This table lists 15 crystals of space group P4/mmm. For each one it gives the Fermi velocity and density of states near the Fermi level. All values were calculated with WC in FLEUR. Before these runs, the structures had already been relaxed, using PBEsol.

| crystal | mean Fermi velocity (×10⁵ m/s) | DOS within 0.2 eV of the Fermi level (states/eV per atom) |
|---|---|---|
| CoPd | 3.305 | 1.2 |
| TiAgRu2 | 3.102 | 1.2 |
| NbCoRu2 | 4.071 | 1.1 |
| Ta2CoCu | 3.373 | 1.0 |
| VPd | 3.856 | 0.9 |
| Ni2SeO | 4.383 | 0.9 |
| TiAl2Co | 3.039 | 0.9 |
| CoRu2W | 4.110 | 0.8 |
| ZnGaNi2 | 5.288 | 0.5 |
| MnPd | 5.689 | 0.4 |
| LuGaIn2 | 7.395 | 0.4 |
| Al3Co | 4.921 | 0.4 |
| Al2CuIr | 7.210 | 0.3 |
| HgSnS2 | 8.045 | 0.2 |
| NaInO | 5.491 | 0.2 |

Split the table. The 3 crystals that contain ruthenium have a mean density of states near the Fermi level of 1.0 states/eV per atom. The others have 0.6 states/eV per atom. Put the Fermi velocity next to the density of states near the Fermi level. Mostly, when one goes up, the other goes down. Here's an exception. The Fermi velocity of NbCoRu2, 4.071 ×10⁵ m/s, is higher than the 3.039 ×10⁵ m/s of TiAl2Co. Even so, the density of states near the Fermi level of NbCoRu2 is higher: 1.1 states/eV per atom, where TiAl2Co has 0.9 states/eV per atom.